Listed here are 10 crystals that contain tin together with their effective hole mass, band gap and effective electron mass. All values were obtained from rVV10 calculations carried out in the unnamed code.

| crystal | structure | hole mass (mₑ) | band gap (eV) | electron mass (mₑ) |
|---|---|---|---|---|
| Ge7SnSe8 | Cm | 0.411 | 0.791 | 0.3 |
| SnPS3 | Pc | 0.743 | 1.786 | 0.5 |
| GeSn3I8 | R-3m | 0.807 | 1.554 | 0.3 |
| Nb2Sn3S10 | C2/m | 0.855 | 0.386 | 0.6 |
| CdSnO2 | P4/nmm | 0.871 | 1.054 | 0.6 |
| SrSnBr4 | P4/nmm | 1.038 | 2.294 | 0.5 |
| SnHCl2 | P2_1/c | 1.817 | 2.788 | 1.4 |
| SnH20Se2C8Cl4 | P2_1/c | 2.767 | 2.242 | 1.5 |
| Ba2GeSnF8 | P4mm | 3.178 | 3.481 | 0.7 |
| Sr2GeSnF8 | P4mm | 5.335 | 3.664 | 0.7 |

A larger band gap tends to go with a larger effective hole mass, although the relation is not strict. Compared with Nb2Sn3S10, SnPS3 has a larger band gap (1.786 eV versus 0.386 eV) but a smaller effective hole mass (0.743 mₑ versus 0.855 mₑ), contrary to the general pattern. Values of the band gap extend from 3.664 eV in the case of Sr2GeSnF8 to 0.386 eV in the case of Nb2Sn3S10.

Calculations of this kind do not show whether all of these crystals can be made, and some of them exist only on paper.